Here you will find 14 crystals that contain magnesium with their effective hole mass and mean nearest-neighbour distance, each value calculated using PBEsol+D3(BJ) as implemented in SIESTA.

```
crystal            hole mass (mₑ)  mean nearest-neighbour distance (Å)
Mg2ZnCdSe4 (P3m1)           0.411                               2.5233
MgGeO3 (C2/c)               1.944                               1.8149
KMgAs (P4/nmm)              0.616                               2.9008
MgHgS2 (P-4m2)              0.372                               2.4647
MgSnO3 (R32)                2.034                               2.0502
MgHgSe2 (P-4m2)             0.219                               2.5865
Mg2ZnCdO4 (P3m1)            1.017                               1.9892
Mg3BeHg3S7 (R3m)            0.361                               2.3839
Mg4ZnO5 (Immm)              2.117                               2.0958
Mg3BeHg3Te7 (R3m)           0.190                               2.7058
Mg2SeS (R-3m)               0.399                               2.6228
MgS (rock salt)             0.482                               2.5719
Mg2Hg2SeS3 (Fmm2)           0.331                               2.4788
CaMg2Bi2 (P-3m1)            0.113                               2.9629
```

Crystals with a larger effective hole mass tend to have a smaller mean nearest-neighbour distance, though the trend has exceptions. There are exceptions, KMgAs among them. Its effective hole mass (0.616 mₑ) is larger than that of Mg2Hg2SeS3 (0.331 mₑ), while its mean nearest-neighbour distance (2.9008 Å) is larger than that of Mg2Hg2SeS3 (2.4788 Å). MgS is another exception. Its effective hole mass is larger than that of Mg3BeHg3S7 (0.482 mₑ against 0.361 mₑ), yet its mean nearest-neighbour distance, at 2.5719 Å, is larger than the 2.3839 Å of Mg3BeHg3S7. Of all entries, CaMg2Bi2 has the largest mean nearest-neighbour distance (2.9629 Å) and MgGeO3 has the smallest mean nearest-neighbour distance (1.8149 Å).